The table lists the volume per atom and density of 12 crystals of space group Pm that contain silicon, calculated with MACE-MPA-0 in MACE 0.3.16.

| crystal | volume per atom (Å³) | density (g/cm³) |
|---|---|---|
| Si3Ge3N8 | 11.58 | 4.2 |
| Ni3Pd3Si2Ge | 13.21 | 8.7 |
| HfSiGe3SnN8 | 13.70 | 5.7 |
| Zr2Si2GeSnN8 | 14.02 | 4.6 |
| HfTiV2Si4 | 14.44 | 6.3 |
| Ti2V2PdSi3 | 14.65 | 5.5 |
| TiTaPd2Si4 | 14.84 | 7.7 |
| Zr2TiPdSi4 | 16.05 | 5.8 |
| ZrTiSi2 | 16.27 | 5.0 |
| Zr3MoSi4 | 16.80 | 6.0 |
| LaTi3Si4 | 17.66 | 4.6 |
| Si4Ge11Sn | 23.32 | 4.6 |

Ni3Pd3Si2Ge has the highest density in the table, 8.7 g/cm³, and Si3Ge3N8 has the lowest, 4.2 g/cm³. No clear connection between the volume per atom and the density can be seen in this table. A crystal's density is its mean atomic mass over its volume per atom. For masses in u and volumes in Å³, the factor 1.6605 converts this ratio to g/cm³. On average, the density is 6.9 g/cm³ for the 4 crystals that contain palladium and 5.1 g/cm³ for the rest. Although Ti2V2PdSi3 and TiTaPd2Si4 are close in volume per atom (14.65 Å³ against 14.84 Å³), their densities are clearly apart: 5.5 g/cm³ for Ti2V2PdSi3 and 7.7 g/cm³ for TiTaPd2Si4.